# Computed values of Fermi velocity and density of states near the Fermi level: crystals of two elements

The table lists Fermi velocity and density of states near the Fermi level for 6 crystals of two elements, calculated with r2SCAN in VASP. The calculations used structures previously relaxed with PBE. Unlike the other quantities, the mean atomic mass requires no calculation beyond the formula.

| crystal | mean Fermi velocity (×10⁵ m/s) | mean atomic mass (u) | DOS within 0.2 eV of the Fermi level (states/eV per atom) |
|---|---|---|---|
| PdBi (R-3m) | 9.5 | 158 | 0.4 |
| ScAu2 (I4/mmm) | 6.0 | 146 | 0.3 |
| LaY (R-3m) | 3.7 | 114 | 1.1 |
| YSi (Cmcm) | 4.8 | 58 | 0.5 |
| V2Ni (antifluorite) | 2.4 | 54 | 1.8 |
| AlCo3 (P-3m1) | 3.6 | 51 | 0.6 |

- Where the Fermi velocity is higher, the density of states near the Fermi level is mostly lower.
- An exception is PdBi: its Fermi velocity is higher than that of ScAu2 (9.5 ×10⁵ m/s against 6.0 ×10⁵ m/s), but its density of states near the Fermi level is higher (0.4 states/eV per atom against 0.3 states/eV per atom).
- Across the table, the Fermi velocity ranges from 2.4 ×10⁵ m/s for V2Ni to 9.5 ×10⁵ m/s for PdBi.